Surface energy, band gap and ionisation energy of films that contain magnesium

For 18 films that contain magnesium, the table gives the surface energy, band gap and ionisation energy as calculated with PBE in VASP.

| crystal | crystal structure | film | surface energy (J/m²) | band gap (eV) | ionisation energy (eV) |
|---|---|---|---|---|---|
| MgSnN2(11-20) | P-6m2 | 3.7 Å | 0.99 | 0.32 | 4.77 |
| Mg6SiGe2(100) | Immm | 4.5 Å | 0.69 | 0.35 | 3.76 |
| MgSiSb2(010) | Pna2_1 | 13.5 Å | 0.38 | 0.79 | 4.86 |
| MgPbSeS(11-20) | R3m | 6.1 Å | 0.52 | 0.82 | 4.57 |
| Mg2PBr(11-20) | R3m | 12.7 Å | 0.34 | 0.99 | 5.10 |
| KMgSb(100) | P4/nmm | 19.4 Å | 0.41 | 1.02 | 3.64 |
| MgCd3HgTe5(100) | Imm2 | 9.4 Å | 0.20 | 1.20 | 5.29 |
| Mg2AsI(11-20) | R3m | 11.2 Å | 0.29 | 1.23 | 4.93 |
| MgSiAs2(010) | Pna2_1 | 8.4 Å | 0.50 | 1.30 | 5.33 |
| MgZn2O3(11-20) | P3m1 | 9.8 Å | 1.02 | 1.58 | 5.63 |
| MgSiN2(11-20) | P3m1 | 9.3 Å | 0.79 | 1.68 | 4.70 |
| MgZn2Te3(11-20) | P3m1 | 8.9 Å | 0.25 | 1.93 | 5.43 |
| Mg2ZnO3(010) | Immm | 8.5 Å | 0.78 | 2.38 | 5.05 |
| Mg2Ti3O8(100) | C2/m | 14.6 Å | 0.71 | 2.59 | 5.79 |
| MgTa2O6(001) | P4_2/mnm | 9.3 Å | 1.83 | 2.63 | 7.57 |
| Mg2SO(110) | P4/mmm | 9.7 Å | -0.03 | 3.13 | 5.56 |
| MgH2(001) | rutile | 15.0 Å | 0.70 | 3.39 | 5.44 |
| MgHf2O5(010) | Cmcm | 10.4 Å | 1.66 | 3.56 | 7.10 |

There is no clear link between surface energy and ionisation energy here. At 1.83 J/m², the surface energy of MgTa2O6(001) is the highest in the table. At -0.03 J/m², that of Mg2SO(110) is the lowest.